**Table of formation energy, density, density of states near the Fermi level and mean nearest-neighbour distance for crystals that contain zirconium**

The table lists the formation energy, density, density of states near the Fermi level and mean nearest-neighbour distance of 13 crystals that contain zirconium. All values were calculated with PBEsol in GPAW 26.7.0.

| crystal | formation energy (eV/atom) | density (g/cm³) | DOS within 0.2 eV of the Fermi level (states/eV per atom) | mean nearest-neighbour distance (Å) |
|---|---|---|---|---|
| ZrWN (Cm) | -0.9061 | 11.9 | 0.3 | 2.1142 |
| ZrW2N3 (P-3m1) | -0.6518 | 13.2 | 0.4 | 2.1553 |
| Ba2ZrNbO6 (P4/mmm) | -3.1526 | 6.6 | 0.2 | 2.2184 |
| Zr2VRu3Si3 (Amm2) | -0.8084 | 7.7 | 0.6 | 2.5068 |
| ZrTaSi4 (Amm2) | -0.5524 | 6.9 | 0.4 | 2.5444 |
| ZrMoSi (P-62m) | -0.6992 | 7.2 | 1.0 | 2.6202 |
| ZrTi3Si2Ge2 (Pmm2) | -0.5641 | 5.7 | 0.5 | 2.6243 |
| ZrHfSiSe6 (P3m1) | -0.6476 | 6.9 | 0.4 | 2.6437 |
| Zr2HfMoSi4 (Pmmm) | -0.4637 | 7.2 | 0.6 | 2.6463 |
| ZrSnSe4 (P-4m2) | -0.6656 | 6.0 | 0.2 | 2.6567 |
| MgZrGaRu (F-43m) | -0.3174 | 7.2 | 0.6 | 2.7831 |
| ZrHfW4 (F-43m) | -0.1498 | 15.4 | 0.4 | 2.8269 |
| Zr4AlIn (P-6m2) | -0.3395 | 6.8 | 1.0 | 2.8530 |

Crystals with a larger mean nearest-neighbour distance mostly have a higher formation energy as well. This is a trend, not a strict rule. Compare ZrSnSe4 with ZrTaSi4. The mean nearest-neighbour distance is larger for ZrSnSe4 (2.6567 Å) than for ZrTaSi4 (2.5444 Å). But the formation energy of ZrSnSe4 (-0.6656 eV/atom) is lower than that of ZrTaSi4 (-0.5524 eV/atom).